### Computed volume per atom, elastic constant C11 and Poisson's ratio of crystals that contain aluminium

The table summarizes the volume per atom, elastic constant C11 and Poisson's ratio computed for 10 crystals that contain aluminium, using the r2SCAN method as implemented in the unnamed plane-wave code. It should be kept in mind that such calculations do not show whether every one of these crystals can be made. Some of them exist only on paper.

| crystal | volume per atom (Å³) | C11 (GPa) | Poisson's ratio |
|---|---|---|---|
| TiNbAlMo (F-43m) | 16.3 | 222 | 0.35 |
| AlGaIn2O6 (P-6m2) | 11.2 | 308 | 0.31 |
| Al4Pt (I4/mmm) | 15.4 | 179 | 0.29 |
| AlNi2Mo (Heusler) | 12.6 | 236 | 0.39 |
| ScAlGaInO6 (R3) | 10.6 | 368 | 0.30 |
| Al2CuRh (P3m1) | 14.0 | 212 | 0.32 |
| AlGaO3 (R32) | 9.1 | 452 | 0.28 |
| TiAlCu (half-Heusler) | 16.1 | 199 | 0.28 |
| AlCuWMo (F-43m) | 14.6 | 229 | 0.38 |
| AlGaIn2Se6 (P-6m2) | 24.6 | 93 | 0.34 |

The largest volume per atom is found for AlGaIn2Se6 (24.6 Å³), the smallest for AlGaO3 (9.1 Å³). As a general tendency, crystals whose volume per atom is larger have a lower elastic constant C11. This tendency is not followed by TiNbAlMo and Al4Pt. Although the volume per atom of TiNbAlMo is larger (16.3 Å³ against 15.4 Å³), its elastic constant C11 of 222 GPa is higher than the 179 GPa of Al4Pt. A mean volume per atom of 10.3 Å³ is found for the 3 crystals that contain oxygen, and of 16.2 Å³ for the others.